SevenNet was used with SevenNet-l3i5 to calculate formation energy, mean nearest-neighbour distance and maximum zone-centre phonon frequency without LO shift. The calculations cover 10 crystals of four elements. The table below gives the results. Unlike the other values, the mean atomic mass requires no calculation. The formula determines it.

```
crystal      structure  mean atomic mass (u)  formation energy (eV/atom)  mean nearest-neighbour distance (Å)  max. phonon at Γ, no LO shift (cm⁻¹)
Ga2In2SbN3          P1                 66.61                       0.086                                2.100                                 549.5
Ni2Cu3AgSn2         Pm                 81.66                      -0.030                                2.588                                 209.9
Cr2FeRuN        P4/mmm                 54.98                      -0.153                                2.051                                 659.6
Nb3Al2W3C4        P3m1                 77.69                      -0.229                                2.253                                 633.0
NiPt2IrGe2       P-4m2                131.06                      -0.315                                2.465                                 264.1
NaSb3H2O9          P-1                 35.62                      -1.239                                1.673                                3077.2
HfCu4SnO8         P2/m                 48.53                      -1.265                                1.950                                 678.3
Ce2AlRuO6       P4/mmm                 50.43                      -2.477                                2.063                                 680.2
Na2TaNbO6         Pmm2                 41.58                      -2.518                                2.070                                 849.0
LaYAl2O6         I-42m                 37.78                      -3.282                                2.015                                 722.3
```

The maximum zone-centre phonon frequency without LO shift is highest for NaSb3H2O9 (3077.2 cm⁻¹) and lowest for Ni2Cu3AgSn2 (209.9 cm⁻¹). The data show an inverse tendency. A higher mean atomic mass generally comes with a lower maximum zone-centre phonon frequency without LO shift. Compare Nb3Al2W3C4 with Ga2In2SbN3. The mean atomic mass is 77.69 u for Nb3Al2W3C4 and 66.61 u for Ga2In2SbN3, so it is higher for Nb3Al2W3C4. The maximum zone-centre phonon frequency without LO shift is 633.0 cm⁻¹ for Nb3Al2W3C4 and 549.5 cm⁻¹ for Ga2In2SbN3, which is higher for Nb3Al2W3C4. The 5 crystals that contain oxygen have a mean maximum zone-centre phonon frequency without LO shift of 1201.4 cm⁻¹. The other crystals have a mean maximum zone-centre phonon frequency without LO shift of 463.2 cm⁻¹.